I have now computed density and mean nearest-neighbour distance for 12 crystals that contain silicon with MACE-MPA-0, running MACE, and the results are collected in the following table. Unlike the other columns, the mean atomic mass needs no calculation beyond the formula.

| crystal | structure | density (g/cm³) | mean atomic mass (u) | mean nearest-neighbour distance (Å) |
|---|---|---|---|---|
| CaFe2Si4O12 | C2 | 3.392 | 24.01 | 1.709 |
| TiSiGe | P2/c | 5.459 | 49.53 | 2.602 |
| Si7Ge | Cm | 2.674 | 33.65 | 2.373 |
| SiGe4 | C2/m | 4.672 | 63.72 | 2.426 |
| LaPt2Si2 | I4/mmm | 10.541 | 117.05 | 2.635 |
| Pd3RuSi2Ge2 | Pm | 8.463 | 77.72 | 2.461 |
| La2Sc2SiSn | I4mm | 5.228 | 85.75 | 3.055 |
| NbReSi | P-62m | 11.349 | 102.40 | 2.539 |
| SiSn | C2/c | 4.491 | 73.40 | 2.503 |
| ZrCoSi2 | Pmn2_1 | 6.087 | 51.58 | 2.428 |
| TaSi2 | P6/mmm | 8.736 | 79.04 | 2.589 |
| SiGeSn2O8 | Pmmm | 5.972 | 38.84 | 1.924 |

On the whole, a larger mean nearest-neighbour distance is mostly found in the crystals whose mean atomic mass is higher. I note an exception in Pd3RuSi2Ge2 compared with TiSiGe: its mean atomic mass is higher (77.72 u versus 49.53 u), while its mean nearest-neighbour distance is smaller (2.461 Å versus 2.602 Å). The mean nearest-neighbour distance ranges from 1.709 Å for CaFe2Si4O12 to 3.055 Å for La2Sc2SiSn.